# Table of crystals of space group R3m that contain carbon with minimum direct gap and formation energy

This table holds minimum direct gap and formation energy of 6 crystals of space group R3m that contain carbon. None of it is measured. I calculated everything with PBE in GPAW. Unlike the other columns, the mean atomic mass needs no calculation. The formula gives it. Calculations of this kind do not show whether all of these crystals can be made. Some exist only on paper.

```
crystal   minimum direct gap (eV)  formation energy (eV/atom)  mean atomic mass (u)
Si4GeC5                       3.1                       −0.11                 24.50
K4PbTeC                       1.2                        0.04                 71.89
ZrSiC2                        1.0                        0.00                 35.83
Na4PbTeC                      1.0                        0.08                 62.68
SiC3                          3.1                        0.44                 16.03
TiInCN                        0.9                       −0.05                 47.18
```

The formation energy ranges from −0.11 eV/atom for Si4GeC5 to 0.44 eV/atom for SiC3. In this table the formation energy does not follow the minimum direct gap in any clear way.